Table of Young's modulus, elastic constant C11, elastic constant C12 and elastic constant C13 for crystals of space group P3m1 that contain selenium

The Young's modulus, elastic constant C11, elastic constant C12 and elastic constant C13 of 10 crystals of space group P3m1 that contain selenium are listed below. They were computed with SevenNet, using SevenNet-0+D3(BJ).

| crystal | Young's modulus (GPa) | C11 (GPa) | C12 (GPa) | C13 (GPa) |
|---|---|---|---|---|
| Zn4TeSeS2 | 53 | 93 | 56.70 | 45.2 |
| MgZnCd2Se4 | 35 | 66 | 44.19 | 36.3 |
| Ga6In2Se5S3 | 38 | 78 | 29.79 | 10.7 |
| Bi4Sb2Te5Se | 34 | 64 | 29.59 | 34.2 |
| Ga3InSe4 | 39 | 74 | 28.55 | 11.3 |
| Ga8Se7S | 37 | 73 | 26.04 | 7.1 |
| Ga4Te2SeS | 29 | 55 | 25.57 | 12.7 |
| In2TeSe | 21 | 52 | 24.48 | 15.4 |
| Al4Se3S | 32 | 69 | 24.44 | 3.5 |
| Al4TeSeS2 | 31 | 51 | 16.42 | 12.5 |

As a tendency, the elastic constant C11 is higher in crystals whose Young's modulus is higher. This does not hold for every pair. Compare MgZnCd2Se4 with Al4Se3S. The Young's modulus is higher for MgZnCd2Se4 (35 GPa) than for Al4Se3S (32 GPa). Still, the elastic constant C11 of MgZnCd2Se4 is lower, at 66 GPa against 69 GPa. At the top of the range in elastic constant C11 stands Zn4TeSeS2, with 93 GPa. At the bottom stands Al4TeSeS2, with 51 GPa.